For 12 crystals with the spinel structure, the lattice parameter a and formation energy given here were computed with MACE-MPA-0+D3(BJ), using MACE. The column of mean atomic masses is derived from the formulas and is independent of the calculations.

| crystal | mean atomic mass (u) | a (Å) | formation energy (eV/atom) |
|---|---|---|---|
| Al2CdSe4 | 68.89 | 10.7990 | -0.796 |
| Y2CdSe4 | 86.59 | 11.7112 | -1.540 |
| In2CdO4 | 58.01 | 9.2599 | -1.666 |
| Ga2CdO4 | 45.12 | 8.6713 | -1.860 |
| CaY2Se4 | 76.25 | 11.9124 | -1.901 |
| Lu2MgS4 | 71.78 | 10.8668 | -2.023 |
| MgIn2O4 | 45.42 | 8.9702 | -2.100 |
| MgGa2O4 | 32.54 | 8.3876 | -2.370 |
| ZnAl2O4 | 26.19 | 8.1264 | -2.841 |
| Sc2CdO4 | 38.05 | 8.9995 | -3.038 |
| Sc2ZnO4 | 31.33 | 8.7614 | -3.116 |
| MgAl2O4 | 20.32 | 8.1040 | -3.215 |

On the whole, the mean atomic mass follows the formation energy. Where the formation energy is higher, the mean atomic mass is usually higher too. Among the crystals that break the pattern are Al2CdSe4 and CaY2Se4, where a higher formation energy for Al2CdSe4 (-0.796 eV/atom against -1.901 eV/atom) goes with a lower mean atomic mass (68.89 u against 76.25 u).